# Summary of lattice parameter c, Poisson's ratio and estimated Vickers hardness for crystals of space group C222 that contain phosphorus

This memo covers 9 crystals of space group C222 that contain phosphorus. Their lattice parameter c, Poisson's ratio and estimated Vickers hardness were calculated with tblite 0.8.0 using GFN1-xTB, and the results are tabulated below.

```
crystal     c (Å)  Poisson's ratio  estimated Vickers hardness (GPa)
Al6AsP5      5.56           0.2765                              5.51
Al6P5N       5.42           0.2841                              5.49
Al4GaInP6    5.65           0.2895                              5.22
Al5InP6      5.63           0.2915                              5.10
AlGa2In2P5   5.73           0.3029                              4.95
Al6SbAsP4    5.61           0.3109                              4.51
In6P5N       5.85           0.3306                              3.84
In6AsP5      5.99           0.3383                              3.56
In3As2P      6.04           0.3677                              2.52
```

Crystals whose Poisson's ratio is higher mostly show a larger lattice parameter c as well. Al6SbAsP4 and Al4GaInP6 are an exception: the Poisson's ratio of Al6SbAsP4 is higher (0.3109 against 0.2895), but its lattice parameter c of 5.61 Å is smaller than that of Al4GaInP6 (5.65 Å). Averaged over the 6 crystals that contain aluminium, the lattice parameter c is 5.60 Å. For the others the mean is 5.96 Å.

These results say nothing about whether every crystal listed can be synthesised. Some are known only from calculation.